Using VASP with PW91, the band gap and mean nearest-neighbour distance were calculated for 7 sheets that contain gallium, and the table below gives the values.

| crystal | band gap (eV) | mean nearest-neighbour distance (Å) |
|---|---|---|
| GaInS2 | 1.9 | 2.395 |
| Al3GaIn2S9 | 1.8 | 2.366 |
| GaInSe2 | 1.5 | 2.530 |
| GaInTe2 | 1.3 | 2.678 |
| GaIn2Bi3S9 | 1.3 | 2.593 |
| GaIn2Sb3S9 | 0.9 | 2.570 |
| GaIn2Sb3Te3Se6 | 0.6 | 2.781 |

GaInS2 has the largest band gap in the table, 1.9 eV, and GaIn2Sb3Te3Se6 the smallest band gap, 0.6 eV. A tendency can be seen for the mean nearest-neighbour distance to be smaller in crystals whose band gap is larger. GaInTe2 and GaIn2Sb3S9 run against this tendency: the band gap of GaInTe2 is larger (1.3 eV against 0.9 eV), yet its mean nearest-neighbour distance is larger (2.678 Å against 2.570 Å).